### Calculated Young's modulus and maximum zone-centre phonon frequency without LO shift of crystals of space group Cm

Calculated with PBEsol in VASP 6.6.1, the Young's modulus and maximum zone-centre phonon frequency without LO shift of 13 crystals of space group Cm are set out below.

```
crystal     Young's modulus (GPa)  max. phonon at Γ, no LO shift (cm⁻¹)
TaNbP2                        298                                   431
YSc2InN4                      290                                   599
Al2GaPN2                      201                                   673
Sc5AlN6                       190                                   692
Ga4InP5                       120                                   376
ScInN2                        111                                   601
Ga3SbAsP                      102                                   349
Al5SbAs3P                      96                                   417
AlIn2AsP2                      88                                   413
CaMg2CdO4                      78                                   548
Mg2ZnCdS4                      54                                   359
MgZnSe2                        52                                   306
Mg2ZnHgSe4                     44                                   293
```

Where the Young's modulus is higher, the maximum zone-centre phonon frequency without LO shift is generally higher too. Compare Ga4InP5 with CaMg2CdO4: the Young's modulus is 120 GPa for Ga4InP5 and 78 GPa for CaMg2CdO4, so higher for Ga4InP5, whereas the maximum zone-centre phonon frequency without LO shift of Ga4InP5, 376 cm⁻¹, is lower than that of CaMg2CdO4, 548 cm⁻¹. Of the crystals listed, Sc5AlN6 has the highest maximum zone-centre phonon frequency without LO shift (692 cm⁻¹) and Mg2ZnHgSe4 the lowest maximum zone-centre phonon frequency without LO shift (293 cm⁻¹). Averaged over the 4 crystals that contain nitrogen, the maximum zone-centre phonon frequency without LO shift is 641 cm⁻¹. For the others the mean is 388 cm⁻¹.